The table lists the mean nearest-neighbour distance, density and formation energy of 13 crystals of space group P3m1 that contain sulfur, calculated with PBE+D3(BJ) in VASP 6.6.1.

<table>
<tr><th>crystal</th><th>mean nearest-neighbour distance (Å)</th><th>density (g/cm³)</th><th>formation energy (eV/atom)</th></tr>
<tr><td>VSnSe2S2</td><td>2.519</td><td>5.14</td><td>-0.5396</td></tr>
<tr><td>TiTeS</td><td>2.568</td><td>5.26</td><td>-1.0776</td></tr>
<tr><td>TaW3Se6S2</td><td>2.509</td><td>8.99</td><td>-0.6916</td></tr>
<tr><td>HfWSeS3</td><td>2.496</td><td>7.50</td><td>-1.0273</td></tr>
<tr><td>Zr2TiSe3S3</td><td>2.553</td><td>4.75</td><td>-1.4011</td></tr>
<tr><td>Nb3VSe4S4</td><td>2.491</td><td>5.51</td><td>-0.9512</td></tr>
<tr><td>K2Ga2SeS3</td><td>2.449</td><td>3.22</td><td>-0.7636</td></tr>
<tr><td>W2Mo2TeS7</td><td>2.432</td><td>6.97</td><td>-0.8551</td></tr>
<tr><td>NbPt2Te4S2</td><td>2.607</td><td>8.67</td><td>-0.4303</td></tr>
<tr><td>W3MoSe2S6</td><td>2.428</td><td>7.69</td><td>-0.8570</td></tr>
<tr><td>Cd4Hg2Se5S</td><td>2.632</td><td>6.23</td><td>-0.4242</td></tr>
<tr><td>ZrSnTeSeS2</td><td>2.664</td><td>5.37</td><td>-0.8619</td></tr>
<tr><td>Nb2Te2SeS</td><td>2.616</td><td>6.70</td><td>-0.7053</td></tr>
</table>

ZrSnTeSeS2 has the largest mean nearest-neighbour distance in the table (2.664 Å), and W3MoSe2S6 has the smallest mean nearest-neighbour distance (2.428 Å). No clear relation between formation energy and mean nearest-neighbour distance is apparent in this set.